Using UPET 0.3.1 with PET-OMAD-S, we computed the volume per atom and density of 16 crystals of space group Cmc2_1. The table summarizes the results. Unlike the other columns, the mean atomic mass follows directly from the formula.

```
crystal,volume per atom (Å³),mean atomic mass (u),density (g/cm³)
Cd2HgTe3,34.4,134.7,6.508
Rb2S3,29.2,53.4,3.037
MgCd2Se3,27.5,81.0,4.894
K2S3,26.1,34.9,2.217
Ag2SiSe3,23.9,80.1,5.564
Ag5SbS4,19.9,78.9,6.574
Cu2SiS3,17.0,41.9,4.081
Ga2BP3,16.7,40.5,4.027
Ti2N2O,16.2,27.9,2.859
Pt4Si3Ge,15.2,117.2,12.804
Ga2O3,14.4,37.5,4.324
GaIn2N3,14.0,56.9,6.748
Na2SiO3,13.0,20.3,2.606
Sc2GaN3,12.4,33.6,4.483
Cu2SiO3,11.8,33.9,4.756
ScAl2N3,11.5,23.5,3.397
```

In this set, the volume per atom is largest for Cd2HgTe3 (34.4 Å³) and smallest for ScAl2N3 (11.5 Å³). Crystals with a higher mean atomic mass tend to have a larger volume per atom as well. Despite a mean atomic mass of 117.2 u, higher than the 34.9 u of K2S3, Pt4Si3Ge has a volume per atom of 15.2 Å³, which is smaller than the 26.1 Å³ of K2S3. Here too the tendency fails, for Ag2SiSe3 and Rb2S3. Ag2SiSe3 has the higher mean atomic mass (80.1 u against 53.4 u), and still its volume per atom is smaller (23.9 Å³ against 29.2 Å³ for Rb2S3).